Minimum direct gaps across crystals of space group P3m1 that contain sulfur

For 12 crystals of space group P3m1 that contain sulfur, I give the minimum direct gaps below. These are calculated values, obtained with HSE06 as implemented in VASP 6.6.1. The crystal structures were relaxed beforehand with PBEsol. The column for mean atomic mass is derived from each formula, not computed. I cannot tell from these calculations whether all the crystals listed can be made. Some of them exist only on paper.

| crystal | minimum direct gap (eV) | mean atomic mass (u) |
|---|---|---|
| Pb6Te2SeS3 | 1.3 | 139.46 |
| ZnPb3Se2S2 | 2.0 | 113.63 |
| MgPb2SeS2 | 1.2 | 96.97 |
| ZnPbSeS | 2.3 | 95.90 |
| BaHfS3 | 2.5 | 82.40 |
| ZnCd5Se3S3 | 1.7 | 80.04 |
| BeCd3SeS3 | 2.0 | 65.17 |
| MgZn2TeS2 | 1.5 | 57.80 |
| MgZnCd2S4 | 2.7 | 55.34 |
| Zn5CdS6 | 2.9 | 52.64 |
| MgZn3S4 | 3.6 | 43.59 |
| Mg5PbS6 | 2.4 | 43.42 |

The minimum direct gap is largest for MgZn3S4 and smallest for MgPb2SeS2, at 3.6 eV and 1.2 eV respectively. I see a tendency for a higher mean atomic mass to go with a smaller minimum direct gap. It is not without exceptions. Compare ZnPbSeS with MgZn2TeS2: ZnPbSeS has the higher mean atomic mass (95.90 u versus 57.80 u), but a minimum direct gap (2.3 eV) that is larger than that of MgZn2TeS2 (1.5 eV). Mean minimum direct gap: 1.8 eV for the 6 crystals that contain selenium, 2.6 eV for all others.